## Volume per atom, shear modulus and bulk modulus in crystals of space group Pm

The volume per atom, shear modulus and bulk modulus shown here were calculated for 9 crystals of space group Pm with UPET at the PET-OMat-S+D3(BJ) level. Some of these crystals exist only on paper. Calculations like these cannot tell whether each of them can be made.

<table>
<tr><th>crystal</th><th>volume per atom (Å³)</th><th>shear modulus (GPa)</th><th>bulk modulus (GPa)</th></tr>
<tr><td>Sb4Te5S</td><td>30.5</td><td>18</td><td>35</td></tr>
<tr><td>GaSb3Te4Se2</td><td>28.1</td><td>15</td><td>41</td></tr>
<tr><td>GaIn5P6</td><td>24.6</td><td>32</td><td>67</td></tr>
<tr><td>ZrSn3Se5S3</td><td>24.4</td><td>18</td><td>35</td></tr>
<tr><td>HfSn3Se5S3</td><td>24.4</td><td>18</td><td>34</td></tr>
<tr><td>TiSn3Se5S3</td><td>23.5</td><td>19</td><td>35</td></tr>
<tr><td>As3PSe6</td><td>22.7</td><td>17</td><td>31</td></tr>
<tr><td>W3MoTe2SeS5</td><td>19.8</td><td>32</td><td>54</td></tr>
<tr><td>CrMoSO5</td><td>17.1</td><td>10</td><td>19</td></tr>
</table>

Crystals with higher shear moduli mostly have higher bulk moduli as well. The trend does not always hold. HfSn3Se5S3 has a higher shear modulus than GaSb3Te4Se2 (18 GPa against 15 GPa), yet its bulk modulus is lower: 34 GPa compared with 41 GPa. No crystal in the table exceeds the bulk modulus of GaIn5P6, 67 GPa, and none falls below that of CrMoSO5, 19 GPa.